The following table gives calculated density of states near the Fermi level and work function for 10 films with (111) faces. The calculations used PBE and were carried out with Quantum ESPRESSO 7.5. The geometries used here were obtained from an earlier relaxation with PBEsol.

| crystal | crystal structure | film | DOS within 0.2 eV of the Fermi level (states/eV per atom) | work function (eV) |
|---|---|---|---|---|
| PdRu3(111) | Cu3Au type | 17.5 Å | 1.242 | 5.026 |
| LaInPb2(111) | – | 8 Å, Pb at the surface | 0.503 | 3.611 |
| Ta2Co3Si4(111) | – | 9 Å, Ta at the surface | 0.491 | 3.708 |
| Au(111) | fcc | 9.5 Å | 0.305 | 5.154 |
| Rh2P(111) | antifluorite | 12.7 Å | 0.462 | 4.595 |
| VNi2Si3(111) | – | 12 Å, V at the surface | 0.590 | 3.881 |
| Cu3Sb2(111) | – | 10 Å, Sb at the surface | 0.350 | 3.497 |
| Ir(111) | fcc | 15.5 Å | 1.021 | 5.442 |
| Ni2CuSi3(111) | – | 12 Å, Cu at the surface | 0.331 | 4.163 |
| NiSi2(111) | – | 12 Å, Si at the surface | 0.303 | 4.549 |

No systematic connection between the work function and the density of states near the Fermi level is apparent in these data.